Mean nearest-neighbour distance and formation energy for crystals that contain nitrogen

Listed below are 13 crystals that contain nitrogen. For each, the mean nearest-neighbour distance and formation energy were calculated with PBEsol, using VASP. Calculations of this kind do not show whether all of these crystals can be made. Some of them exist only on paper.

| crystal | mean nearest-neighbour distance (Å) | formation energy (eV/atom) |
|---|---|---|
| GaIn4B3N8 (P3m1) | 1.7918 | 0.018 |
| Mn3InN (Pm-3m) | 2.0707 | −0.253 |
| TaMo3CN3 (P3m1) | 1.9524 | −0.276 |
| AlGa2SbN4 (P3m1) | 1.9627 | −0.412 |
| Si3CN4 (Pm) | 1.6352 | −0.505 |
| TaNbCN (P3) | 2.1009 | −0.785 |
| InB5N6 (Cm) | 1.5399 | −0.814 |
| TaV2N3 (I4/mmm) | 2.0118 | −1.155 |
| YScGaN3 (Cmmm) | 2.1633 | −1.237 |
| Sc6AlGa2InN10 (Amm2) | 2.1469 | −1.322 |
| YN (P4/nmm) | 2.2778 | −1.397 |
| Sc5RuN6 (P-3m1) | 2.2015 | −1.696 |
| ZrHf2TiN4 (Cm) | 2.1970 | −1.952 |

The largest value of the mean nearest-neighbour distance is 2.2778 Å, for YN. The smallest is 1.5399 Å, for InB5N6. In most cases, the crystal with the higher formation energy has the smaller mean nearest-neighbour distance. Some pairs break this pattern. Mn3InN and InB5N6 go against this tendency. Mn3InN has the higher formation energy of the two (−0.253 eV/atom against −0.814 eV/atom). Yet its mean nearest-neighbour distance is larger (2.0707 Å against 1.5399 Å).